**Table of formation energies for crystals that contain hafnium**

For 16 crystals that contain hafnium I computed the formation energies with PBE. The calculations were carried out in CP2K, and the table summarizes the results. The mean atomic mass is given for reference and comes from the chemical formula, not from any calculation.

```
crystal,mean atomic mass (u),formation energy (eV/atom)
HfTi2NbO8 (C222),41,-3.0197
Zr2HfTiO8 (Pmm2),45,-3.2931
HfTi2VS8 (P2),48,-1.1171
Sr2ZrHfO6 (Pmma),54,-3.3709
Zr2HfTiN4 (Pmm2),58,-1.7285
ZrHfTa2O8 (P-4m2),63,-2.9130
Y2Hf2InN5 (R-3m),72,-1.4340
Zr3HfSi3Ge (Pm),76,-0.8853
BaSrHf2S6 (P-6m2),77,-1.7618
Rb2HfI2Cl4 (I4/mmm),83,-1.8263
HfSiSnC (P3m1),84,0.4236
ZrHf3CN3 (Amm2),85,-1.7033
Zr3Hf5Si8 (C2),87,-0.8787
Hf3Ta2NbC6 (C2/m),89,-0.9151
HfWC2 (Imma),97,-0.5161
Hf5P2CN2 (Cm),99,-1.2958
```

I observe a general tendency for the mean atomic mass to be higher in crystals whose formation energy is higher, with some exceptions. I find a departure from this tendency in HfTi2VS8 and Rb2HfI2Cl4. The formation energy is -1.1171 eV/atom for HfTi2VS8 and -1.8263 eV/atom for Rb2HfI2Cl4, so it is higher for HfTi2VS8, yet the mean atomic mass of HfTi2VS8, 48 u, is lower than the 83 u of Rb2HfI2Cl4. The crystals Zr2HfTiN4 and ZrHf3CN3 have nearly the same formation energy, -1.7285 eV/atom and -1.7033 eV/atom, yet their mean atomic masses differ clearly, 58 u against 85 u.

The present results do not establish that every crystal considered here can be synthesized. Some of them are known only from calculations.